This table lists the density of states near the Fermi level and distance to the site's neighbours of 9 point defects in crystals that contain yttrium. All values were calculated with r2SCAN in VASP 6.6.1.

| crystal | crystal structure | defect | DOS within 0.4 eV of the Fermi level (states/eV per atom) | mean distance to neighbours (Å) |
|---|---|---|---|---|
| YRh2 | cubic Laves | 25% La | 0.65 | 3.1808 |
| YZn | CsCl type | Al-doped, cell of 32 atoms | 0.76 | 3.1209 |
| Y3Pd4 | R-3 | 12.5% Au | 0.53 | 2.9919 |
| YSe | rock salt | S-doped, cell of 32 atoms | 0.49 | 2.7338 |
| YIr2 | cubic Laves | Pd-doped, cell of 24 atoms | 0.65 | 2.6973 |
| YB2 | P6/mmm | Zr-doped, cell of 24 atoms | 0.27 | 2.6450 |
| YCuAs2 | P4/nmm | P-doped, cell of 32 atoms | 0.22 | 2.3939 |
| YIn3N4 | Pm-3m | 12.5% C | 0.32 | 2.3693 |
| YRh2Si2 | I4/mmm | Co-doped, cell of 25 atoms | 0.42 | 2.3159 |

The distance to the site's neighbours ranges from 2.3159 Å for Co-doped YRh2Si2 to 3.1808 Å for YRh2 with 25% La. Across the table, a higher density of states near the Fermi level tends to go with a larger distance to the site's neighbours. Co-doped YRh2Si2 and Zr-doped YB2 are an example where the tendency fails: the density of states near the Fermi level of Co-doped YRh2Si2 is higher (0.42 states/eV per atom against 0.27 states/eV per atom), and still its distance to the site's neighbours, 2.3159 Å, is smaller than the 2.6450 Å found for Zr-doped YB2.